**Crystals that contain rubidium: band gap and formation energy**

For this table we took 10 crystals that contain rubidium and ran PBEsol calculations in VASP to get their band gap and formation energy.

```
crystal             band gap (eV)  formation energy (eV/atom)
Rb5Cd2As3 (I4/mmm)           0.00                      -0.173
RbKHg7 (P3m1)                0.00                      -0.226
RbTi2PC (P4mm)               0.00                      -0.422
CsRbTi4P2C2 (I4mm)           0.00                      -0.423
Rb8GeSnS8 (F-43m)            2.04                      -0.970
CsRb7O4 (P-43m)              1.46                      -0.992
Rb2GaAuBr6 (Fm-3m)           0.00                      -1.119
Rb2LiInCl6 (R-3m)            3.34                      -1.683
CsRbNiF6 (F-43m)             1.68                      -2.236
CsRbNaScF6 (F-43m)           7.05                      -3.335
```

When we lined up formation energy against band gap, the crystals with a higher formation energy mostly had a smaller band gap, though not in every case. One exception was Rb8GeSnS8 against Rb2GaAuBr6. Rb8GeSnS8 had the higher formation energy (-0.970 eV/atom against -1.119 eV/atom), yet its band gap was larger, 2.04 eV against 0.00 eV. The highest formation energy in the table belonged to Rb5Cd2As3 (-0.173 eV/atom), and the lowest formation energy belonged to CsRbNaScF6 (-3.335 eV/atom).